### Computed values: mean nearest-neighbour distance, density of states near the Fermi level and Fermi velocity of crystals that contain nickel

In this example, VASP 6.6.1 and rSCAN were used to calculate the mean nearest-neighbour distance, density of states near the Fermi level and Fermi velocity for 10 crystals that contain nickel, and the results are collected in the table below.

| crystal | structure | mean nearest-neighbour distance (Å) | DOS within 0.2 eV of the Fermi level (states/eV per atom) | mean Fermi velocity (×10⁵ m/s) |
|---|---|---|---|---|
| TiNi | CsCl type | 2.587 | 1.284 | 3.55 |
| NbNi2Rh | P4/mmm | 2.610 | 0.462 | 2.53 |
| TiNiRuW | F-43m | 2.627 | 0.943 | 2.27 |
| NiRu | P4/mmm | 2.572 | 1.230 | 4.10 |
| MnNi2Sb | Heusler | 2.607 | 0.493 | 4.87 |
| Al2NiAg | Heusler | 2.618 | 0.225 | 11.01 |
| TiNiSb | half-Heusler | 2.558 | 0.935 | 2.76 |
| Al2NiPt | Heusler | 2.576 | 0.370 | 8.31 |
| NiCu3 | Cmmm | 2.503 | 0.502 | 4.95 |
| NiSb | NiAs type | 2.583 | 0.448 | 6.72 |

One trend stands out: when the density of states near the Fermi level is higher, the Fermi velocity is in most cases lower. Not every pair follows it. Compare NiRu and NbNi2Rh: the density of states near the Fermi level of NiRu is 1.230 states/eV per atom, that of NbNi2Rh is 0.462 states/eV per atom, but for the Fermi velocity we find 4.10 ×10⁵ m/s for NiRu and 2.53 ×10⁵ m/s for NbNi2Rh, so the Fermi velocity of NiRu is higher. For a further exception, take TiNi and TiNiRuW. You would expect TiNi, with the higher density of states near the Fermi level of 1.284 states/eV per atom against 0.943 states/eV per atom, to follow the trend. Its Fermi velocity, however, is higher: 3.55 ×10⁵ m/s for TiNi compared with 2.27 ×10⁵ m/s for TiNiRuW. The 3 crystals that contain titanium have a mean Fermi velocity of 2.86 ×10⁵ m/s. For the others, the mean is 6.07 ×10⁵ m/s.